Computed values: minimum direct gap and formation energy of crystals of three elements

In this example, VASP 6.6.1 and PBEsol were used to calculate the minimum direct gap and formation energy for 8 crystals of three elements, and the results are collected in the table below. The mean atomic mass in the table is not a calculated result. It follows directly from the chemical formula.

| crystal | mean atomic mass (u) | minimum direct gap (eV) | formation energy (eV/atom) |
|---|---|---|---|
| CsLiGe2 (Imm2) | 71.3 | 0.515 | 0.1517 |
| Mg3ZnF8 (C2/m) | 24.2 | 5.633 | -3.2510 |
| Si3GeC4 (Amm2) | 25.6 | 1.383 | -0.1052 |
| CuAsSe2 (I-42d) | 74.1 | 0.424 | 0.0379 |
| La2Hf2O7 (Fd-3m) | 67.9 | 4.343 | -3.6972 |
| SnPb6Te7 (R-3m) | 161.1 | 0.515 | -0.3620 |
| HfSi3O8 (C2) | 32.6 | 5.203 | -2.9768 |
| CdSn3O4 (P3m1) | 66.6 | 0.693 | -1.0885 |

Looking down the column, Mg3ZnF8 has the largest minimum direct gap in the table (5.633 eV), while CuAsSe2 has the smallest (0.424 eV). As a general pattern, the mean atomic mass tends to be lower where the minimum direct gap is larger. Some crystals may not follow it. Looking closely, La2Hf2O7 and Si3GeC4 do not fit the pattern. The minimum direct gap is 4.343 eV for La2Hf2O7 and 1.383 eV for Si3GeC4, while the mean atomic mass is 67.9 u for La2Hf2O7 and 25.6 u for Si3GeC4, so the mean atomic mass of La2Hf2O7 is higher.